**Crystals that contain tin and their density and volume per atom**

For 7 crystals that contain tin, we calculated the density and volume per atom with BLYP, running VASP 6.6.1. Here is what came out. The mean atomic mass is not a calculated result. It follows directly from the formula.

```
crystal,density (g/cm³),mean atomic mass (u),volume per atom (Å³)
SnO2 (fluorite),7.081,50.2,11.78
SnO2 (rutile),6.412,50.2,13.01
AlSn (WC type),4.405,72.8,27.46
Sr3SnO (Pm-3m),4.585,79.5,28.80
SnSe (rock salt),5.453,98.8,30.10
SnTe (zinc blende),4.065,123.2,50.31
CsSnI3 (cubic perovskite),3.878,126.5,54.15
```

As a rough rule here, the larger the volume per atom, the lower the density. Compare SnSe with AlSn. The volume per atom is larger for SnSe (30.10 Å³ against 27.46 Å³), but the density of SnSe is higher (5.453 g/cm³ against 4.405 g/cm³). SnSe has the larger volume per atom, yet it is the denser of the two. The reason is that its atoms are heavier on average, 98.8 u against 72.8 u for AlSn. Since density is the mean atomic mass divided by the volume per atom, that accounts for it.